For a first look at crystals that contain tin, the table shows the elastic constant C44, bulk modulus and maximum zone-centre phonon frequency without LO shift of 10 of them, as calculated with MACE-MPA-0 in MACE.

| crystal | C44 (GPa) | bulk modulus (GPa) | max. phonon at Γ, no LO shift (cm⁻¹) |
|---|---|---|---|
| SrAl2SnO6 (R3) | 61 | 153.25 | 702.7 |
| Ni4Si3Sn (R3) | 11 | 138.80 | 344.4 |
| Ge7Sn (P3m1) | 30 | 67.19 | 261.9 |
| MgCo6Sn6 (P6/mmm) | 29 | 119.05 | 231.6 |
| Sn3N4 (Fd-3m) | 101 | 162.85 | 646.2 |
| LiPdSn2 (Heusler) | 13 | 66.85 | 226.3 |
| BaCaSn2O6 (Fm-3m) | 80 | 142.97 | 756.4 |
| Zr2Hf2SnO10 (R-3m) | 167 | 242.24 | 605.0 |
| ZrHf2SnO8 (R3m) | 171 | 239.46 | 608.7 |
| YVNi2Sn2 (R3m) | 35 | 91.76 | 244.0 |

As a general tendency, the maximum zone-centre phonon frequency without LO shift is higher where the bulk modulus is higher. Here is one case that does not fit: the bulk modulus is 242.24 GPa for Zr2Hf2SnO10 and 142.97 GPa for BaCaSn2O6, while the maximum zone-centre phonon frequency without LO shift is 605.0 cm⁻¹ for Zr2Hf2SnO10 and 756.4 cm⁻¹ for BaCaSn2O6, so Zr2Hf2SnO10 has the lower maximum zone-centre phonon frequency without LO shift of the two. Keep in mind that calculations like these don't tell us whether all of these crystals can actually be made. Some of them exist only on paper.